# Computed values of volume per atom and net spin moment per atom for crystals of three elements

The table below lists the volume per atom and net spin moment per atom of 9 crystals of three elements, calculated with HSEsol in the unnamed code. The column for mean atomic mass requires no calculation of the kind described above. It is determined by the formula.

| crystal | mean atomic mass (u) | volume per atom (Å³) | net moment per atom (μB) |
|---|---|---|---|
| Fe2CoSn (F-43m) | 72.33 | 13.4 | 1.809 |
| MnFe2Pt5 (I4/mmm) | 142.75 | 14.4 | 1.601 |
| Fe2PtSn (F-43m) | 106.37 | 14.8 | 1.507 |
| Fe2CoPt5 (I4/mmm) | 143.25 | 14.0 | 1.460 |
| Fe2NiPt5 (I4/mmm) | 143.22 | 13.9 | 1.360 |
| Fe2PdPt5 (I4/mmm) | 149.19 | 14.3 | 1.305 |
| Cr2AlN (P6_3/mmc) | 36.25 | 11.5 | 1.254 |
| Zn2Ni5Cu (I4/mmm) | 60.97 | 11.0 | 0.269 |
| TiVO4 (P2_12_12_1) | 27.13 | 10.2 | 0.167 |

Fe2CoSn shows the largest net spin moment per atom, 1.809 μB, whereas TiVO4 shows the smallest, 0.167 μB. On the whole, the net spin moment per atom is larger where the volume per atom is larger, though the tendency is not strict. Comparing Fe2PdPt5 with Fe2CoSn gives a counterexample. The volume per atom is larger for Fe2PdPt5 (14.3 Å³ against 13.4 Å³), while the net spin moment per atom is smaller (1.305 μB against 1.809 μB).